Table of calculated band gaps for crystals that contain oxygen

The table below lists the band gaps of 6 crystals that contain oxygen, calculated at the MS2 level with VASP. The geometries were taken from earlier relaxations performed with HSE06. The mean atomic mass requires no calculation, as it is fixed by the chemical formula.

```
crystal           band gap (eV)  mean atomic mass (u)
ScTaO4 (P2/c)               4.4                  48.3
CaTiO3 (I4/mcm)             2.7                  27.2
Ag2MoO4 (spinel)            2.0                  53.7
Ag4WMoO8 (F-43m)            1.9                  59.9
BaSrPb2O6 (Imm2)            0.4                  73.5
Bi2TeO2 (I4/mmm)            0.0                 115.5
```

Across the table, the band gap generally runs opposite to the mean atomic mass: where the mean atomic mass is higher, the band gap is usually smaller. Not all pairs follow the trend. For ScTaO4, the mean atomic mass is higher than for CaTiO3 (48.3 u against 27.2 u), while the band gap of ScTaO4 (4.4 eV) is larger than that of CaTiO3 (2.7 eV).